The mean nearest-neighbour distance and density of crystals that contain calcium compared

For this exercise we take 17 crystals that contain calcium and tabulate their mean nearest-neighbour distance and density, values that were calculated with PET-OMAD-S using UPET. The mean atomic mass in the table is not a result of the calculations but follows directly from the formula.

```
crystal	structure	mean atomic mass (u)	mean nearest-neighbour distance (Å)	density (g/cm³)
BaNaCa5LiN2	Amm2	39.57	2.66	2.18
Sr3Ca4	Cm	60.45	3.94	2.23
CaBe2P2	P-3m1	24.01	2.34	2.55
CaMg3S4	Pm-3m	30.15	2.66	2.67
Na2CaYCuS4	P-42m	40.75	2.52	2.75
Ca2SO	P4/mmm	32.05	2.64	2.89
Ca4Te3Se	P-4m2	77.76	2.95	3.61
Ca2ZrSnS6	P2_1/c	48.25	2.58	3.71
Ca2CuCl2O2	I4/mmm	35.23	2.30	3.75
Ca4Cd4As3PCl4	P-6m2	62.97	2.65	3.81
Ca3SbN	Pm-3m	51.20	2.60	3.84
Sr2CaTe3	P-3m1	99.69	3.23	4.82
CaSnPN	R3m	50.94	2.47	4.94
CaAg	CsCl type	73.97	3.15	5.09
Ca3PbTe4	Pm-3m	104.73	3.17	5.46
CaHgGeSb2	P-6m2	111.36	2.79	6.31
CaZrIr6Si4	P6/mmm	116.41	2.53	12.31
```

- There is a general tendency for the density to be higher in crystals whose mean atomic mass is higher, even if not every pair follows it.
- A case that runs against it is Sr3Ca4, whose mean atomic mass of 60.45 u exceeds the 35.23 u of Ca2CuCl2O2, while its density of 2.23 g/cm³ is lower than the value for Ca2CuCl2O2, 3.75 g/cm³.
- Comparing the volumes per atom settles the question. For Sr3Ca4 it is 45.0 Å³, for Ca2CuCl2O2 it is 15.6 Å³. Density is the mean atomic mass divided by this volume, so although the atoms of Sr3Ca4 are heavier, the greater room they occupy makes Sr3Ca4 the less dense of the two.
- The same kind of reversal occurs for Ca4Te3Se relative to CaSnPN. Here Ca4Te3Se is the crystal with the higher mean atomic mass, 77.76 u as opposed to 50.94 u, while its density turns out to be lower than that of CaSnPN (3.61 g/cm³ against 4.94 g/cm³).
- Although the atoms of Ca4Te3Se are heavier, it is the less dense of the two, because those atoms take up more room: the volume per atom is 35.8 Å³ for Ca4Te3Se, against 17.1 Å³ for CaSnPN. Since density is mean atomic mass divided by volume per atom, the larger volume outweighs the larger mass.